The table below lists the minimum direct gap and electron affinity of 14 films with (11-20) faces. All values were calculated with revPBE in SIESTA 5.4.2. Structural relaxation preceded these calculations and was performed with PBE.

```
crystal,crystal structure,film,minimum direct gap (eV),electron affinity (eV)
NaNbO2(11-20),P6_3/mmc,7.4 Å,0.15,1.79
LiAlO2(11-20),R-3m,7.1 Å,3.39,2.15
YScInN3(11-20),P3m1,8.4 Å,0.84,2.27
BaCaGa4P4(11-20),P-3m1,7.9 Å,0.64,2.69
SiGe3(11-20),P3m1,"6.0 Å, H-capped",2.40,2.87
BaCd2BiSb(11-20),P3m1,7.4 Å,0.45,2.87
Sc2SeC(11-20),R-3m,7.0 Å,0.99,2.90
CaAl2SiPb(11-20),P3m1,8.7 Å,0.44,3.10
Al2Ga3P5(11-20),R3m,3.9 Å,2.23,3.44
Ga2SbAs(11-20),R3m,8.5 Å,1.01,3.62
Li2TaNbO6(11-20),R-3,7.8 Å,2.68,3.96
Li2WGeO6(11-20),R-3,10.1 Å,2.13,4.26
Al4SbAsP2(11-20),R3m,10.1 Å,0.86,4.27
Al4InSb5(11-20),R3m,6.7 Å,0.29,4.48
```

The electron affinity ranges from 1.79 eV for NaNbO2(11-20) to 4.48 eV for Al4InSb5(11-20). The values given here reveal no systematic dependence of the electron affinity on the minimum direct gap.